## Formation energy and band gap of crystals of space group Cmmm that contain oxygen from calculation

We calculated the formation energy and band gap of 14 crystals of space group Cmmm that contain oxygen using PBE as implemented in GPAW, and the results are collected in the following table.

| crystal | formation energy (eV/atom) | band gap (eV) |
|---|---|---|
| ZrHfO4 | -3.43 | 3.65 |
| HfSi3O8 | -2.60 | 3.37 |
| Ba3Zr2HfO9 | -3.30 | 3.24 |
| Zr2HfPb3O9 | -2.45 | 2.38 |
| MgZnO2 | -2.00 | 2.01 |
| Mg3GeO4 | -2.09 | 1.77 |
| HfGe3O8 | -1.99 | 1.56 |
| HfTiGe2O8 | -2.37 | 1.36 |
| IrRu3O8 | -0.98 | 0.00 |
| SrMn2O3 | -1.76 | 0.00 |
| NbWO4 | -2.18 | 0.00 |
| NbSeO | -1.49 | 0.00 |
| Sr3Ru2SnO9 | -1.87 | 0.00 |
| IrSnO4 | -1.13 | 0.00 |

The 3 crystals that contain zirconium have a mean band gap of 3.09 eV, while the remaining ones average 0.92 eV. Across the table, the band gap generally runs opposite to the formation energy: where the formation energy is higher, the band gap is usually smaller. This trend does not hold for every pair, however. Of MgZnO2 and HfTiGe2O8, MgZnO2 has the higher formation energy (-2.00 eV/atom against -2.37 eV/atom), yet its band gap (2.01 eV) is larger than that of HfTiGe2O8 (1.36 eV). It is usual for PBE to give band gaps smaller than the measured ones. It should be kept in mind that calculations of this kind leave open whether every one of these crystals can be made, as some exist only on paper.